Table 1 lists the mean nearest-neighbour distance, density of states near the Fermi level, work function and surface energy of 8 films with (100) faces that contain molybdenum, calculated at the PBEsol level with VASP 6.6.1.

```
crystal	crystal structure	film	mean nearest-neighbour distance (Å)	DOS within 0.2 eV of the Fermi level (states/eV per atom)	work function (eV)	surface energy (J/m²)
W2Mo3(100)	C2/m	3.5 Å	2.466	1.074	4.3	3.463
WMo(100)	Cmmm	7.9 Å	2.641	1.280	4.2	4.032
Ta2WMo2(100)	C2/m	6.5 Å	2.623	1.188	4.1	3.396
TaMoN(100)	P4/nmm	7.7 Å	2.096	0.670	4.0	3.485
TiMoSi2(100)	Imm2	4.6 Å	2.505	0.639	4.0	2.291
Ti2Mo2CN3(100)	Imm2	7.2 Å	2.049	0.519	3.8	2.866
Nb2WMo2(100)	C2/m	13.0 Å	2.657	0.657	3.8	2.981
Ti2Mo3(100)	C2/m	12.7 Å	2.577	1.156	3.5	2.501
```

Of all entries, WMo(100) has the highest surface energy (4.032 J/m²) and TiMoSi2(100) the lowest (2.291 J/m²). With few exceptions, the surface energy is higher where the work function is larger. Exceptions do occur. TiMoSi2(100) has a larger work function than Ti2Mo2CN3(100) (4.0 eV against 3.8 eV), yet its surface energy is lower (2.291 J/m² against 2.866 J/m²). The 3 crystals that contain titanium have a mean surface energy of 2.553 J/m², compared with 3.471 J/m² for the rest.